### Lattice parameter a, Young's modulus, elastic constant C11 and elastic constant C12 of crystals with the zinc-blende structure

The table covers 10 crystals with the zinc-blende structure. Its columns give the lattice parameter a, Young's modulus, elastic constant C11 and elastic constant C12, as calculated with PBEsol+D3(BJ) in SIESTA 5.4.2.

| crystal | a (Å) | Young's modulus (GPa) | C11 (GPa) | C12 (GPa) |
|---|---|---|---|---|
| ZnSe | 5.6311 | 61.72 | 88.71 | 61.96 |
| InP | 5.8613 | 81.49 | 95.50 | 55.76 |
| HgS | 5.8651 | 36.20 | 74.54 | 61.86 |
| MgSe | 5.9181 | 40.52 | 62.05 | 45.69 |
| CdSe | 6.0035 | 35.16 | 66.58 | 54.86 |
| InAs | 6.0666 | 69.06 | 83.70 | 50.05 |
| GaSb | 6.0848 | 81.41 | 85.67 | 41.12 |
| AlSb | 6.1260 | 75.55 | 84.63 | 44.69 |
| InSb | 6.4796 | 55.68 | 65.55 | 36.89 |
| HgTe | 6.5000 | 37.22 | 64.05 | 48.97 |

The table shows a tendency. The larger the lattice parameter a, the lower the elastic constant C12, in most cases. HgTe and GaSb are an exception. HgTe has the larger lattice parameter a (6.5000 Å against 6.0848 Å). Yet its elastic constant C12 is higher, at 48.97 GPa against 41.12 GPa. An additional exception involves InAs and MgSe. InAs has a larger lattice parameter a, with 6.0666 Å against 5.9181 Å for MgSe. Its elastic constant C12 of 50.05 GPa is nevertheless higher than the 45.69 GPa of MgSe. The lattice parameter a neither rises nor falls steadily along the series AlSb 6.1260 Å, GaSb 6.0848 Å, InSb 6.4796 Å. With a lattice parameter a of 6.4796 Å, InSb is close to HgTe at 6.5000 Å. Yet the elastic constant C12 of InSb is 36.89 GPa, against 48.97 GPa for HgTe.